### Calculation of mean nearest-neighbour distance and density of states near the Fermi level for films with (001) faces

In the table, calculated values of the mean nearest-neighbour distance and density of states near the Fermi level are given for 18 films with (001) faces. The calculations were performed with the unnamed plane-wave code at the r2SCAN level.

```
crystal        crystal structure                     film  mean nearest-neighbour distance (Å)  DOS within 0.2 eV of the Fermi level (states/eV per atom)
Ag(001)                      fcc                    8.1 Å                                 2.87                                                      0.265
ZrN(001)               rock salt                    6.8 Å                                 2.23                                                      0.319
NiSi(001)                  P2_13                    4.5 Å                                 2.27                                                      0.363
NiPdSiGe(001)               P2_1                    5.6 Å                                 2.36                                                      0.396
PtSn4(001)                  Ccce                    9.6 Å                                 2.69                                                      0.446
CoNiSi2(001)                P2_1                    8.9 Å                                 2.29                                                      0.470
RhGe(001)                  P2_13                    9.7 Å                                 2.47                                                      0.508
TiSi2(001)                  Fddd                   10.6 Å                                 2.50                                                      0.521
LaRhSi(001)                P2_13                   12.7 Å                                 2.53                                                      0.559
RuO2(001)                 rutile                    6.2 Å                                 1.86                                                      0.561
Y5AuTe4(001)                I4/m                    9.1 Å                                 2.93                                                      0.593
Al2CoNi(001)                P2_1                    4.6 Å                                 2.34                                                      0.758
Co3Ni2Pt(001)           I4_1/amd                   15.8 Å                                 2.48                                                      0.806
RuW2Mo4(001)                   –  10 Å, Ru at the surface                                 2.61                                                      0.848
PaC2(001)                 I4/mmm                   12.2 Å                                 1.68                                                      0.910
TiCu(001)                 P4/nmm                   11.8 Å                                 2.57                                                      1.030
AlPd8(001)                I4/mmm                    3.9 Å                                 2.57                                                      1.239
Ti(001)                      fcc                    6.1 Å                                 2.79                                                      2.201
```

- No clear relation between the density of states near the Fermi level and the mean nearest-neighbour distance is apparent in this table.
- For the 3 entries that contain titanium, the density of states near the Fermi level averages 1.251 states/eV per atom. The remaining entries average 0.603 states/eV per atom.
- For LaRhSi(001) and RuO2(001), the density of states near the Fermi level is nearly identical (0.559 states/eV per atom and 0.561 states/eV per atom), but the mean nearest-neighbour distance differs markedly (2.53 Å and 1.86 Å).